## Single layers: band gap, effective electron mass and effective hole mass

Calculated values (PBE+D3, CP2K 2026.2) of the band gap, effective electron mass and effective hole mass for 7 single layers follow.

```
crystal   band gap (eV)  electron mass (mₑ)  hole mass (mₑ)
ZnSn3O4           2.537                 0.7            4.00
GePH6F            4.727                 0.6            3.48
SiPH6F            5.182                 0.5            3.46
PbO               2.549                 0.4            1.34
SnSe2             0.751                 0.3            0.36
Cd2SbPS6          1.360                 0.2            0.61
GaInTeSe          0.485                 0.2            0.20
```

Effective electron mass and effective hole mass tend to rise together in this table. An exception: SnSe2, with effective electron mass 0.3 mₑ, has an effective hole mass of 0.36 mₑ, while Cd2SbPS6, with effective electron mass 0.2 mₑ, has 0.61 mₑ. So SnSe2 has the larger effective electron mass, but its effective hole mass is smaller.